Films that contain phosphorus: mean nearest-neighbour distance and surface energy

Each of the 13 films that contain phosphorus below appears with its mean nearest-neighbour distance and surface energy, computed with MACE-MPA-0 in MACE.

```
crystal	crystal structure	film	mean nearest-neighbour distance (Å)	surface energy (J/m²)
Ga5As3P2(100)	Imm2	7.9 Å	2.383	0.61
KMnP(100)	P4/nmm	9.5 Å	2.577	0.61
Al2PN(11-20)	P3m1	15.7 Å	1.999	0.43
GaP(110)	zinc blende	3.9 Å	2.311	0.67
Ga2InP3(010)	Imm2	11.8 Å	2.395	0.64
Al2SbP(11-20)	R3m	10.3 Å	2.422	0.51
TaP4(101)	P4/mmm	8.1 Å	2.250	0.89
Hf4BiAsP2(11-20)	P-6m2	3.7 Å	2.593	1.15
In2SbP(11-20)	R-3m	8.0 Å	2.758	0.31
Al6Sb3As2P(010)	Cm	18.7 Å	2.476	0.49
SrCd2SbP(11-20)	P3m1	4.5 Å	2.762	0.49
Ga4SbAsP2(11-20)	R3m	6.0 Å	2.413	0.54
Al3SbPN(010)	Cm	3.6 Å	2.039	0.45
```

The surface energy ranges from 0.31 J/m² for In2SbP(11-20) to 1.15 J/m² for Hf4BiAsP2(11-20). Between mean nearest-neighbour distance and surface energy, the table shows no evident trend. A mean surface energy of 0.47 J/m² holds for the 6 crystals that contain antimony, against 0.71 J/m² for all others.